**Onset of strong absorption and extinction coefficient at 193 nm of crystals that contain sulfur**

The table lists onset of strong absorption and extinction coefficient at 193 nm for 10 crystals that contain sulfur, calculated with TASK in VASP. The input structures are r2SCAN relaxed structures. Mean atomic mass is not a calculated result. It follows from the formula.

| crystal | onset of absorption above 10 per μm (eV) | extinction coefficient at 193 nm | mean atomic mass (u) |
|---|---|---|---|
| Ga2S3 (Cc) | 4.37 | 1.315 | 47.1 |
| ZnCu2GeS4 (I-4) | 2.11 | 1.152 | 49.2 |
| CuSiAsS (R3m) | 2.38 | 1.722 | 49.7 |
| Mg2Zn3TeS4 (R3m) | 4.74 | 1.137 | 50.1 |
| LaSO (Cmce) | 4.31 | 0.766 | 62.3 |
| In2S3 (Cc) | 3.83 | 1.317 | 65.2 |
| Cu2HgGeS4 (I-42m) | 1.91 | 1.358 | 66.1 |
| TiPbS3 (cubic perovskite) | 1.19 | 2.064 | 70.2 |
| CuSiBiS (R3m) | 2.00 | 1.859 | 83.2 |
| Cu2HgGeTe2S2 (Fmm2) | 1.55 | 1.542 | 90.0 |

Crystals with a higher onset of strong absorption mostly have a lower extinction coefficient at 193 nm, with some exceptions. Compare CuSiAsS and Cu2HgGeS4. CuSiAsS has a higher onset of strong absorption (2.38 eV vs 1.91 eV), but its extinction coefficient at 193 nm is higher: 1.722 vs 1.358. Onset of strong absorption is highest for Mg2Zn3TeS4 (4.74 eV) and lowest for TiPbS3 (1.19 eV).